**Crystals of space group P4/mmm: Drude plasma energy and c-axis product of resistivity and mean free path**

For 13 crystals of space group P4/mmm I calculated the Drude plasma energy and c-axis product of resistivity and mean free path with PBE, running the calculations in FLEUR. The table lists the results. I took the crystal structures as relaxed with PBEsol and did not relax them again. Note on the mean atomic mass: it is derived from the formula, not from the calculations.

| crystal | mean atomic mass (u) | Drude plasma energy (eV) | c-axis product of resistivity and mean free path (×10⁻¹⁶ Ω m²) |
|---|---|---|---|
| AuPd | 152 | 6.576 | 12.030 |
| AgPd | 107 | 6.920 | 11.774 |
| AgPb | 158 | 7.622 | 10.569 |
| AgAu | 152 | 8.438 | 9.839 |
| LiAg | 57 | 7.669 | 9.267 |
| CuAu | 130 | 8.095 | 8.679 |
| ZnPt | 130 | 7.531 | 7.748 |
| AlCu | 45 | 7.992 | 6.615 |
| NbIr | 143 | 7.939 | 6.028 |
| NbRh | 98 | 7.710 | 5.540 |
| AlIn | 71 | 11.892 | 5.117 |
| RhIr | 148 | 9.897 | 3.756 |
| PtRu | 148 | 8.908 | 3.406 |

- The c-axis product of resistivity and mean free path is largest for AuPd, at 12.030 ×10⁻¹⁶ Ω m², and smallest for PtRu, at 3.406 ×10⁻¹⁶ Ω m².
- Most crystals with a higher Drude plasma energy come out with a smaller c-axis product of resistivity and mean free path.
- This does not hold for AgAu and NbRh: AgAu has the higher Drude plasma energy of the two, 8.438 eV against 7.710 eV, and still the larger c-axis product of resistivity and mean free path, 9.839 ×10⁻¹⁶ Ω m² against 5.540 ×10⁻¹⁶ Ω m².